For 6 crystals that contain silicon I calculated band gaps with PBE0. The runs were done in VASP, and the results are in the table. The input structures are PBEsol-relaxed. Mean atomic mass comes from the formula alone, not from the calculations.

```
crystal      structure  mean atomic mass (u)  band gap (eV)
Mg3ZnSi4As8         P1                 53.13           2.58
HfSiO4            Cmmm                 45.10           4.32
ZrSiO4           P-4m2                 30.55           4.55
Si2SnO6           C222                 30.10           5.92
HfSi2O6           C222                 36.74           7.40
MgSiO3             R3c                 20.08           8.14
```

In most cases, the crystal with the higher mean atomic mass has the smaller band gap. HfSi2O6 goes against this: its mean atomic mass is higher than that of ZrSiO4 (36.74 u against 30.55 u), yet its band gap is larger (7.40 eV against 4.55 eV). Band gap ranges from 2.58 eV for Mg3ZnSi4As8 to 8.14 eV for MgSiO3.